**Table of densities for crystals of two elements**

We calculate the densities of 15 crystals of two elements with WC, using SIESTA 5.4.2, and collect the results in the table below. You do not need a calculation for the mean atomic mass, since the formula already gives it.

| crystal | structure | density (g/cm³) | mean atomic mass (u) |
|---|---|---|---|
| Li2O | antifluorite | 1.98 | 10.0 |
| Al2Ga | CdI2 type | 4.12 | 41.2 |
| TiO2 | P6_3/mmc | 1.82 | 26.6 |
| MgZn2 | C2/c | 5.46 | 51.7 |
| InCu2 | P6_3/mmc | 9.06 | 80.6 |
| BCl3 | P6_3/m | 1.99 | 29.3 |
| TaSb2 | C2/m | 10.41 | 141.5 |
| MgZn | P4/mmm | 4.36 | 44.8 |
| PdTe2 | CdI2 type | 8.17 | 120.5 |
| PtSn2 | fluorite | 10.45 | 144.2 |
| TiRu | CsCl type | 8.66 | 74.5 |
| InSe | rock salt | 6.37 | 96.9 |
| Au2Pb | I4_1/amd | 15.57 | 200.4 |
| La4Pb3 | I-43d | 8.31 | 168.2 |
| SnS | rock salt | 5.19 | 75.4 |

Of all entries, Au2Pb shows the highest density (15.57 g/cm³) and TiO2 the lowest (1.82 g/cm³). Sort the table by mean atomic mass, and the density mostly increases along with it. The tendency breaks for InSe and TiRu. With 96.9 u against 74.5 u, the mean atomic mass of InSe is higher, yet its density (6.37 g/cm³) is lower than that of TiRu (8.66 g/cm³). Why is InSe less dense than TiRu when its atoms weigh more? Its atoms occupy 25.26 Å³ each, while those of TiRu occupy 14.28 Å³, and this more than makes up for the extra mass.